### Computed density, electronic permittivity and maximum zone-centre phonon frequency without LO shift across crystals that contain chlorine

This table gathers calculated values of density, electronic permittivity and maximum zone-centre phonon frequency without LO shift for 8 crystals that contain chlorine. The calculations used PBE+D3(BJ) and were run in VASP 6.6.1.

```
crystal           density (g/cm³)  electronic relative permittivity  max. phonon at Γ, no LO shift (cm⁻¹)
BeCl2 (Ibam)                  2.0                             2.650                                 686.6
MgB2Cl8 (P-3m1)               2.0                             2.860                                 757.0
MgCl2 (Cmcm)                  2.1                             2.677                                 364.7
KNbCl6 (F-43m)                2.4                             3.371                                 361.9
BeCl2 (fluorite)              2.5                             4.549                                 226.8
MgCl2 (fluorite)              2.5                             3.332                                 219.2
BeBrCl (Pbam)                 2.8                             2.854                                 653.7
ZnCl2 (I-42d)                 3.1                             3.111                                 295.0
```

Among these crystals, MgB2Cl8 has the highest maximum zone-centre phonon frequency without LO shift (757.0 cm⁻¹) and MgCl2 (fluorite) the lowest (219.2 cm⁻¹). The maximum zone-centre phonon frequency without LO shift and the electronic permittivity broadly move in opposite directions: where the maximum zone-centre phonon frequency without LO shift is higher, the electronic permittivity is mostly lower. An exception appears for MgB2Cl8 and MgCl2 (Cmcm), where MgB2Cl8 has the higher maximum zone-centre phonon frequency without LO shift (757.0 cm⁻¹ against 364.7 cm⁻¹) but a higher electronic permittivity (2.860 against 2.677).